Computed density of states near the Fermi level, work function and maximum atomic spin moment for films that contain iron

For 7 films that contain iron we calculated the density of states near the Fermi level, work function and maximum atomic spin moment with PW91, using VASP 6.6.1. The results are collected in the table below. Before these calculations, all structures had been relaxed with PBE.

```
crystal      crystal structure                     film  DOS within 0.2 eV of the Fermi level (states/eV per atom)  work function (eV)  max. spin moment of an atom (μB)
FeB(001)                  Pnma                    8.0 Å                                                        0.7                 4.8                              1.91
Fe3Si(111)          Cu3Au type                    8.3 Å                                                        0.8                 4.8                              2.25
Fe2Ni(001)              I4/mmm                   22.2 Å                                                        0.9                 4.6                              2.75
Fe3C(100)                    –   8 Å, Fe at the surface                                                        1.0                 4.2                              2.65
FeNi(11-20)               R-3m                    8.8 Å                                                        1.1                 4.3                              2.92
Fe3Pt(111)          Cu3Au type                    8.6 Å                                                        1.2                 4.9                              2.82
Fe2Co5(001)                  –  12 Å, Fe at the surface                                                        1.3                 4.7                              2.72
```

- The table shows a positive tendency between density of states near the Fermi level and maximum atomic spin moment. A higher density of states near the Fermi level mostly comes with a larger maximum atomic spin moment.
- When Fe2Co5(001) and FeNi(11-20) are compared, the tendency is reversed: Fe2Co5(001) has the higher density of states near the Fermi level, 1.3 states/eV per atom against 1.1 states/eV per atom, yet its maximum atomic spin moment is smaller, 2.72 μB against 2.92 μB.
- The largest maximum atomic spin moment in the table belongs to FeNi(11-20), and the smallest maximum atomic spin moment belongs to FeB(001).